Calculated gap between filled and empty levels and defect formation energy for 14 point defects in crystals that contain silicon are given in the table. The calculations used PBEsol as implemented in VASP 6.6.1.

| crystal | crystal structure | defect | gap between filled and empty levels (eV) | defect formation energy (eV) |
|---|---|---|---|---|
| Si3Ge3Sn2 | P3m1 | Si-on-Ge antisite (next to 4 Sn), cell of 32 atoms | 0.000 | 0.136 |
| SiGe2 | C2/m | Ge vacancy (site 3 of 4), cell of 35 atoms | 0.000 | 2.669 |
| Si3Ge | P2/m | Si vacancy (next to 2 Ge and 2 Si), cell of 31 atoms | 0.000 | 2.773 |
| SiGe3 | R-3m | Ge interstitial, cell of 33 atoms | 0.000 | 2.845 |
| SiGe | Cm | Si vacancy (site 1 of 6), cell of 35 atoms | 0.000 | 3.099 |
| Si3Ge3N8 | P-6 | N vacancy (next to 3 Ge), cell of 27 atoms | 0.000 | 3.131 |
| SiGe7 | Pmm2 | Ge vacancy (site 4 of 5), +3% biaxial strain in the (100) plane, cell of 31 atoms | 0.000 | 3.299 |
| Si4Ge | R3m | Si vacancy (site 5 of 8), cell of 29 atoms | 0.000 | 3.516 |
| Si4SnC5 | P3m1 | Si-on-C antisite (site 4 of 5), cell of 40 atoms | 0.268 | 3.574 |
| ZrSiTe | P4/nmm | Zr vacancy, cell of 23 atoms | 0.000 | 4.301 |
| Si3GeO8 | Cmmm | O interstitial, cell of 25 atoms | 3.774 | 4.317 |
| Hf4Ni4Si3Pb | P-43m | Hf vacancy (site 1 of 2), cell of 23 atoms | 0.000 | 5.183 |
| Al2SiO5 | Pnnm | O vacancy (site 1 of 4), cell of 31 atoms | 4.055 | 6.016 |
| HfSiO4 | F-43m | Si vacancy, cell of 23 atoms | 0.268 | 17.289 |

The defect formation energy ranges from 0.136 eV for the Si-on-Ge antisite in Si3Ge3Sn2 to 17.289 eV for the Si vacancy in HfSiO4. On the whole, the defect formation energy follows the gap between filled and empty levels: where the gap between filled and empty levels is larger, the defect formation energy is usually higher too. An exception is the Si-on-C antisite in Si4SnC5: its gap between filled and empty levels (0.268 eV) is larger than that of the Hf vacancy in Hf4Ni4Si3Pb (0.000 eV), yet its defect formation energy (3.574 eV) is lower than that of the Hf vacancy in Hf4Ni4Si3Pb (5.183 eV). A mean defect formation energy of 9.207 eV is found for the 3 crystals that contain oxygen, compared with 3.139 eV for the remainder. All defects considered are neutral. Their energies are given for atoms exchanged with the pure elements.